The density and lattice parameter a of crystals of space group R32 that contain indium

This table gathers the density and lattice parameter a of 6 crystals of space group R32 that contain indium, all computed at the PBE level with SIESTA 5.4.2.

| crystal | density (g/cm³) | a (Å) |
|---|---|---|
| Ta2InCuO6 | 8.4 | 5.5370 |
| Zn5In | 7.2 | 4.6269 |
| GaInO3 | 6.5 | 5.3885 |
| YInO3 | 5.9 | 5.7022 |
| ScInO3 | 5.4 | 5.4903 |
| Mg5In | 2.8 | 5.4968 |

The lattice parameter a ranges from 4.6269 Å for Zn5In to 5.7022 Å for YInO3. In this table, the density and the lattice parameter a show no clear relation to each other.